Band gaps of crystals of four elements, as calculated

What you see in the table are the band gaps of 12 crystals of four elements, calculated with HSE06@PBE using GPAW. Before any of this, the structures had already been relaxed with PBE. The column with the mean atomic mass needs no calculation at all. You can read it off the formula.

| crystal | structure | mean atomic mass (u) | band gap (eV) |
|---|---|---|---|
| BaSrHf2O6 | P4/nbm | 68 | 5.56 |
| Ba2TaBiS6 | Fm-3m | 86 | 2.08 |
| CsSnPbF5 | Fmmm | 69 | 4.34 |
| TaAlPb2O6 | Pmm2 | 72 | 3.02 |
| NaLi3C2O6 | C2/m | 14 | 5.76 |
| Ca2WMoO8 | C2 | 41 | 5.08 |
| BaCaHf2O6 | P4/mmm | 63 | 5.39 |
| HfWH2O6 | R-3 | 46 | 3.76 |
| Cs2Ge2I3Br3 | Pmmm | 103 | 1.12 |
| TaNb3As4O20 | Pm | 39 | 4.41 |
| ZnAl4CdO8 | C2/m | 30 | 4.09 |
| Ag2P2Te3S3 | Cm | 76 | 1.47 |

As a rough pattern, crystals with a higher mean atomic mass tend to have a smaller band gap, though not every pair follows it. BaSrHf2O6 and ZnAl4CdO8 go against the trend. BaSrHf2O6 has the higher mean atomic mass of the two (68 u versus 30 u), but its band gap of 5.56 eV is larger than the 4.09 eV we get for ZnAl4CdO8. If you scan the band gap column, the top value belongs to NaLi3C2O6 with 5.76 eV and the bottom value to Cs2Ge2I3Br3 with 1.12 eV. If we split the table, the 8 crystals that contain oxygen average 4.63 eV in band gap, and the others average 2.25 eV. These results say nothing about whether every crystal here can be made. Some are known only on paper.